### Crystals that contain ruthenium: calculated density and mean nearest-neighbour distance

I ran LDA calculations in VASP for 11 crystals that contain ruthenium, and the table gives the resulting density and mean nearest-neighbour distance.

```
crystal             density (g/cm³)  mean nearest-neighbour distance (Å)
CoNiRuSi6 (Imm2)               5.42                                2.308
CoPtRu2Si8 (P2/m)              6.58                                2.342
Al2CoRu (P2_1)                 7.08                                2.387
La2TiRuO6 (P4/mmm)             7.39                                2.076
Al2CoRu (Heusler)              7.39                                2.499
PdRu2Si3 (P4mm)                8.27                                2.411
LaCd2Ru2B (P4/mmm)             9.08                                2.433
Co2Ru (Amm2)                  11.04                                2.449
Al3Ru3W2 (P-6m2)              11.10                                2.642
NiIrRu2 (P3m1)                14.78                                2.545
Pt3Ru3W2 (P-6m2)              18.36                                2.692
```

- The smallest mean nearest-neighbour distance belonged to La2TiRuO6 (2.076 Å) and the largest mean nearest-neighbour distance to Pt3Ru3W2 (2.692 Å).
- There was a general tendency for a higher density to go with a larger mean nearest-neighbour distance.
- This did not hold for La2TiRuO6 compared with CoPtRu2Si8. With a higher density of 7.39 g/cm³ against 6.58 g/cm³, La2TiRuO6 still had a smaller mean nearest-neighbour distance, 2.076 Å against 2.342 Å.